Computed surface energy and minimum direct gap for a set of films with (100) faces

Listed below are the surface energy and minimum direct gap of 9 films with (100) faces, as calculated using PBEsol and the GPAW code.

| crystal | crystal structure | film | surface energy (J/m²) | minimum direct gap (eV) |
|---|---|---|---|---|
| Al2InAs3(100) | I-4m2 | 6.2 Å | 0.8 | 0.64 |
| Al2GaAs3(100) | I-4m2 | 10.1 Å | 0.8 | 1.20 |
| Al3In2AsP4(100) | Imm2 | 8.0 Å | 0.8 | 1.31 |
| MgGeN2(100) | Pna2_1 | 11.0 Å | 1.8 | 1.48 |
| Cd3Te2Se(100) | Imm2 | 6.8 Å | 0.3 | 1.49 |
| GaIn2SbAs2(100) | Imm2 | 4.3 Å | 0.5 | 1.50 |
| In3As2P(100) | Imm2 | 4.3 Å | 0.5 | 1.62 |
| ZnCd4Se3S2(100) | Imm2 | 6.2 Å | 0.4 | 1.66 |
| ZrHfO4(100) | I-4m2 | 8.0 Å | 1.0 | 4.25 |

We find no systematic dependence of the minimum direct gap on the surface energy among these crystals. The highest surface energy in the table is that of MgGeN2(100), at 1.8 J/m², whereas Cd3Te2Se(100), at 0.3 J/m², has the lowest.